For 6 crystals of space group R3 that contain gold we have calculated the density and volume per atom with PBEsol, and the runs were done in SIESTA. The results are tabulated below. Mean atomic masses are worked out from the formulae alone and are not part of the computed results.

```json
[
  {"crystal": "In4AgAu3", "density (g/cm³)": 11.61, "mean atomic mass (u)": 144.8, "volume per atom (Å³)": 20.70},
  {"crystal": "AgAu3Sn4", "density (g/cm³)": 11.43, "mean atomic mass (u)": 146.7, "volume per atom (Å³)": 21.31},
  {"crystal": "InAgAu4", "density (g/cm³)": 15.68, "mean atomic mass (u)": 168.4, "volume per atom (Å³)": 17.84},
  {"crystal": "InAu4Sn", "density (g/cm³)": 14.31, "mean atomic mass (u)": 170.2, "volume per atom (Å³)": 19.75},
  {"crystal": "InAu4Sb", "density (g/cm³)": 14.17, "mean atomic mass (u)": 170.7, "volume per atom (Å³)": 20.01},
  {"crystal": "InAu4Bi", "density (g/cm³)": 15.07, "mean atomic mass (u)": 185.3, "volume per atom (Å³)": 20.41}
]
```

The density is highest for InAgAu4 (15.68 g/cm³) and lowest for AgAu3Sn4 (11.43 g/cm³). There is a general tendency in the table for a larger volume per atom to go with a lower density, although it does not hold for every pair.

Compare InAu4Bi and InAu4Sn. Although InAu4Bi has the larger volume per atom (20.41 Å³, with 19.75 Å³ for InAu4Sn), its density is higher, at 15.07 g/cm³ against 14.31 g/cm³. The higher density of InAu4Bi comes entirely from its heavier atoms (185.3 u on average, against 170.2 u for InAu4Sn), which more than make up for the larger volume per atom.